**Crystals of space group Cm that contain nitrogen, with calculated band gaps**

For 15 crystals of space group Cm that contain nitrogen we calculated the band gaps with PBEsol, using SIESTA 5.4.2, and collected the results in the table below. The crystal structures were relaxed beforehand with a different method, r2SCAN. The column with the mean atomic mass was not calculated. It is simply worked out from the chemical formula.

\begin{tabular}{lrr}
\hline
crystal & mean atomic mass (u) & band gap (eV) \\
\hline
ScAl2B5N8 & 16.6 & 2.23 \\
Sc2GaIn3N6 & 49.0 & 1.34 \\
Y2ScGa2InN6 & 46.8 & 1.30 \\
Sc2AlInN4 & 36.0 & 1.20 \\
Ga2B3P2N3 & 27.6 & 1.08 \\
YSc2InN4 & 43.7 & 0.89 \\
MgGe2SnN4 & 43.0 & 0.83 \\
Al2B3P2N3 & 19.0 & 0.74 \\
Zr3NbMo2N6 & 53.5 & 0.00 \\
TaNb3N5 & 58.9 & 0.00 \\
Ga2InAsN2 & 59.5 & 0.00 \\
Zr3Ti3C2N4 & 41.4 & 0.00 \\
In6PN5 & 65.8 & 0.00 \\
Ta2Nb2CN3 & 75.2 & 0.00 \\
ZrTaNb4N6 & 60.7 & 0.00 \\
\hline
\end{tabular}

On average, the band gap is 1.39 eV for the 5 crystals that contain scandium, and 0.27 eV for the rest. The band gap and the mean atomic mass mostly move in opposite directions: a larger band gap usually comes with a lower mean atomic mass. Sc2GaIn3N6 and Al2B3P2N3 go against this tendency. Sc2GaIn3N6 has the larger band gap of the two (1.34 eV against 0.74 eV), yet its mean atomic mass (49.0 u) is higher than that of Al2B3P2N3 (19.0 u).

Some of the crystals listed exist only on paper. Calculations like these do not show which of them can be made.